# Crystals that contain carbon compared by Fermi velocity and mean nearest-neighbour distance

Calculations with PBE+D3(BJ), run in VASP 6.6.1, provide the Fermi velocity and mean nearest-neighbour distance of the 6 crystals that contain carbon in the table below.

| crystal | mean Fermi velocity (×10⁵ m/s) | mean nearest-neighbour distance (Å) |
|---|---|---|
| HfSnPbC (Pmm2) | 5.059 | 2.3656 |
| ZnSiCS (R3m) | 3.369 | 1.9542 |
| TaPC2 (R3m) | 2.480 | 1.8560 |
| Si2GeC (P3m1) | 5.434 | 2.0331 |
| SiC (WC type) | 10.793 | 2.0727 |
| VSnBC (R3m) | 2.243 | 1.9825 |

When we move to crystals whose mean nearest-neighbour distance is larger, the Fermi velocity mostly becomes higher too. Compare HfSnPbC with Si2GeC: the mean nearest-neighbour distance is 2.3656 Å for HfSnPbC and 2.0331 Å for Si2GeC, while the Fermi velocity is 5.059 ×10⁵ m/s and 5.434 ×10⁵ m/s. So the crystal with the larger mean nearest-neighbour distance here has the lower Fermi velocity.

These calculations leave open whether every crystal here can be made. Some of them exist only on paper.